## Calculated band gap, birefringence and maximum zone-centre phonon frequency without LO shift for crystals that contain oxygen

In this section we compare 9 crystals that contain oxygen. With r2SCAN in the unnamed code, we calculate their band gap, birefringence and maximum zone-centre phonon frequency without LO shift, which the table lists. We obtain the mean atomic mass from the formula, not from the calculations.

| crystal | band gap (eV) | birefringence, extraordinary less ordinary index | max. phonon at Γ, no LO shift (cm⁻¹) | mean atomic mass (u) |
|---|---|---|---|---|
| SrBi2O6 (P-31m) | 1.774 | -0.3199 | 577.5 | 67 |
| KNbO3 (P4mm) | 1.996 | -0.2190 | 617.8 | 36 |
| La2O3 (P-3m1) | 4.227 | -0.0280 | 441.2 | 65 |
| TaNbH2O6 (R-3) | 2.547 | -0.0241 | 1298.1 | 37 |
| RbTaO3 (cubic perovskite) | 2.515 | 0.0000 | 486.9 | 63 |
| Ba2ZrSnO6 (Fm-3m) | 4.789 | 0.0000 | 776.2 | 58 |
| SiO2 (P6_522) | 6.370 | 0.0047 | 1262.8 | 20 |
| GaPO4 (I-4) | 5.574 | 0.0104 | 1063.4 | 27 |
| ZrSiO4 (I4_1/amd) | 5.236 | 0.0518 | 1011.6 | 31 |

- ZrSiO4 has the highest birefringence in the table (0.0518), and SrBi2O6 has the lowest birefringence (-0.3199).
- Most crystals follow one pattern here: the larger the band gap, the higher the birefringence.
- Compared with RbTaO3, La2O3 goes against the trend. It has a larger band gap, 4.227 eV instead of 2.515 eV, and still its birefringence of -0.0280 is lower than the 0.0000 of RbTaO3.
- Likewise, SiO2 does not follow the tendency when we compare it with ZrSiO4. Its band gap is larger, 6.370 eV against 5.236 eV, but its birefringence is lower, 0.0047 against 0.0518.